## Results for the band gap and maximum atomic spin moment of single layers

We calculated the band gap and maximum atomic spin moment of 13 single layers with HSE06, using VASP, and collected the results in the table below. The geometries were taken from an earlier relaxation with LDA.

| crystal | band gap (eV) | max. spin moment of an atom (μB) |
|---|---|---|
| CrClO | 3.4 | 2.9 |
| FeBi2Se4 | 0.0 | 3.5 |
| MnSnP2Se4S2 | 1.8 | 4.4 |
| MnSnP2S6 | 2.2 | 4.4 |
| TaVPtS6 | 0.0 | 1.8 |
| TaVSnS6 | 0.0 | 1.7 |
| CrSBr | 2.0 | 3.1 |
| CeTe3 | 0.0 | 1.0 |
| TaVPdS6 | 0.0 | 1.7 |
| HfVSeS3 | 0.0 | 1.2 |
| Zr2VSe6 | 0.0 | 1.6 |
| MnSnP2Se6 | 1.6 | 4.4 |
| CrGeTe3 | 1.0 | 3.2 |

For the 3 crystals that contain phosphorus, the mean maximum atomic spin moment came to 4.4 μB. For the remaining crystals it came to 2.2 μB. A larger band gap was, as a rule, accompanied by a larger maximum atomic spin moment. The tendency did not hold for CrClO compared with MnSnP2Se6: with a larger band gap (3.4 eV against 1.6 eV), CrClO had a smaller maximum atomic spin moment, 2.9 μB against 4.4 μB.